Computed lattice parameter b, lattice parameter c and density for a set of crystals of space group Cmm2 that contain zinc

Here we look at 9 crystals of space group Cmm2 that contain zinc. For each of them the table gives the lattice parameter b, lattice parameter c and density, calculated with PBE in GPAW.

\begin{tabular}{lrrr}
\hline
crystal & b (Å) & c (Å) & density (g/cm³) \\
\hline
Zn3Cd3Te2C2 & 8.286 & 6.8775 & 6.55 \\
ZnCd3Te2Se2 & 8.919 & 6.2656 & 5.47 \\
Zn3Cd3Se2C2 & 8.228 & 6.2535 & 6.23 \\
Zn3CdSe2S2 & 8.084 & 5.7016 & 4.75 \\
Zn3Cd3C2S2 & 8.142 & 6.0080 & 5.74 \\
Zr3HfNb2Zn6 & 12.597 & 8.0260 & 8.02 \\
Zr3Hf2NbZn6 & 12.819 & 7.9629 & 8.49 \\
ZnCd3Te2S2 & 8.756 & 6.1204 & 5.17 \\
Y3ZnTlAs2P2 & 9.431 & 6.5532 & 4.40 \\
\hline
\end{tabular}

If we compare the lattice parameter c with the lattice parameter b, we see a general tendency for a larger lattice parameter c to come with a larger lattice parameter b. The tendency is not without exceptions. Compare Zn3Cd3Te2C2 with ZnCd3Te2Se2: the lattice parameter c of Zn3Cd3Te2C2, 6.8775 Å, is larger than the 6.2656 Å of ZnCd3Te2Se2, and yet the lattice parameter b of Zn3Cd3Te2C2, 8.286 Å, is smaller than that of ZnCd3Te2Se2, 8.919 Å. The lattice parameter c ranges from 5.7016 Å for Zn3CdSe2S2 to 8.0260 Å for Zr3HfNb2Zn6. The 6 crystals that contain cadmium have a mean lattice parameter c of 6.2044 Å, while the others average 7.5140 Å.